Table of densities of states near the Fermi level for crystals of space group Pmmm

We calculated the densities of states near the Fermi level of 6 crystals of space group Pmmm with PW91 in VASP 6.6.1. The table reports the results. The crystal structures had been relaxed beforehand with a different method, PBEsol. No calculation enters the mean atomic mass. It is derived from the formula of each crystal.

| crystal | DOS within 0.2 eV of the Fermi level (states/eV per atom) | mean atomic mass (u) |
|---|---|---|
| Ti3VSi4 | 0.626 | 38.4 |
| NiCuRu2 | 1.158 | 81.1 |
| Hf2TiNbN4 | 0.392 | 69.2 |
| ZrHfSiGe | 0.415 | 92.6 |
| Nb2GaRh | 0.606 | 89.6 |
| ZrTiSiGe | 0.521 | 60.0 |

Sorting the crystals by mean atomic mass leaves their densities of states near the Fermi level without a recognizable pattern.